# Point defects in crystals that contain oxygen: maximum atomic spin moment and density of states near the Fermi level

Here are 6 point defects in crystals that contain oxygen, and for each one we've got the maximum atomic spin moment and density of states near the Fermi level, computed with PBEsol using FLEUR.

| crystal | crystal structure | defect | max. spin moment of an atom (μB) | DOS within 0.4 eV of the Fermi level (states/eV per atom) |
|---|---|---|---|---|
| MgCoO2 | R-3m | 25% Bi | 2.4 | 0.33 |
| FeAgO2 | R-3m | 25% Mn | 2.3 | 0.54 |
| VO2 | rutile | 25% F | 1.4 | 0.47 |
| Mg2VO4 | spinel | Nb-doped, cell of 28 atoms | 1.1 | 0.30 |
| Sr2TiRuO6 | P4/mmm | 16.7% N | 0.0 | 0.27 |
| NiO | rock salt | 25% Li | 0.0 | 0.69 |

There's no obvious trend connecting density of states near the Fermi level with maximum atomic spin moment in these data. The highest density of states near the Fermi level in the table belongs to NiO with 25% Li, at 0.69 states/eV per atom, and the lowest to Sr2TiRuO6 with 16.7% N, at 0.27 states/eV per atom.